Record of density, density of states near the Fermi level, lattice parameter a and formation energy for crystals of space group Im-3m

Runs in VASP with PBE gave the density, density of states near the Fermi level, lattice parameter a and formation energy of the 8 crystals of space group Im-3m listed in the table.

| crystal | density (g/cm³) | DOS within 0.2 eV of the Fermi level (states/eV per atom) | a (Å) | formation energy (eV/atom) |
|---|---|---|---|---|
| NiCu7 | 8.81 | 0.434 | 5.75 | 0.04 |
| MnAl3Ni4 | 6.35 | 0.565 | 5.79 | -0.52 |
| Al4Co3Rh | 6.62 | 0.403 | 5.79 | -0.70 |
| CoRu7 | 11.43 | 1.891 | 6.06 | 0.57 |
| WMo7 | 11.25 | 0.558 | 6.32 | -0.01 |
| AgMo7 | 10.16 | 0.899 | 6.34 | 0.27 |
| W3Mo5 | 13.43 | 0.567 | 6.34 | 0.00 |
| FeAu7 | 17.07 | 0.795 | 6.54 | 0.12 |

- At the top of the range for density of states near the Fermi level stood CoRu7 with 1.891 states/eV per atom, and at the bottom stood Al4Co3Rh with 0.403 states/eV per atom.
- In most cases, a crystal with a higher formation energy also showed a higher density of states near the Fermi level.
- One case ran the other way: NiCu7, with the higher formation energy (0.04 eV/atom against -0.52 eV/atom for MnAl3Ni4), had a density of states near the Fermi level of 0.434 states/eV per atom, lower than the 0.565 states/eV per atom of MnAl3Ni4.